Extinction coefficient at 193 nm and onset of strong absorption for a set of crystals that contain magnesium

We calculated the extinction coefficient at 193 nm and onset of strong absorption for 9 crystals that contain magnesium and collected the results in the table below. The method was mBJ, and the program was VASP. We did not relax the structures in this step. They had already been relaxed with HSE06. The mean atomic mass depended only on the formula, so it was not part of the calculated results.

| crystal | mean atomic mass (u) | extinction coefficient at 193 nm | onset of absorption above 10 per μm (eV) |
|---|---|---|---|
| Mg3ZnSe2S2 (Cmm2) | 45.0 | 1.2 | 4.8 |
| MgGeP2 (I-42d) | 39.7 | 2.3 | 2.9 |
| Mg4GaInAg2S8 (Amm2) | 47.1 | 0.8 | 3.9 |
| MgSe (zinc blende) | 51.6 | 1.9 | 5.0 |
| Mg5HgO6 (P-6m2) | 34.8 | 0.2 | 6.2 |
| MgSiO3 (R-3) | 20.1 | 0.0 | 9.0 |
| Mg3ZnSe2S2 (Pm) | 45.0 | 1.2 | 4.8 |
| Mg3ZnS4 (P-43m) | 33.3 | 0.7 | 5.3 |
| Mg2InAgS4 (I-42m) | 49.9 | 0.8 | 3.7 |

Looking down the onset of strong absorption column, we found the largest value for MgSiO3 (9.0 eV) and the smallest for MgGeP2 (2.9 eV). When we sorted the crystals by extinction coefficient at 193 nm, the onset of strong absorption mostly went the other way: where the extinction coefficient at 193 nm was higher, the onset of strong absorption was usually lower. The trend breaks for MgSe and Mg2InAgS4. Although the extinction coefficient at 193 nm of MgSe is higher (1.9, compared with 0.8 for Mg2InAgS4), the onset of strong absorption of MgSe is higher (5.0 eV, compared with 3.7 eV).

Calculations like these did not tell us whether all of these crystals can actually be made. Some of them exist only on paper.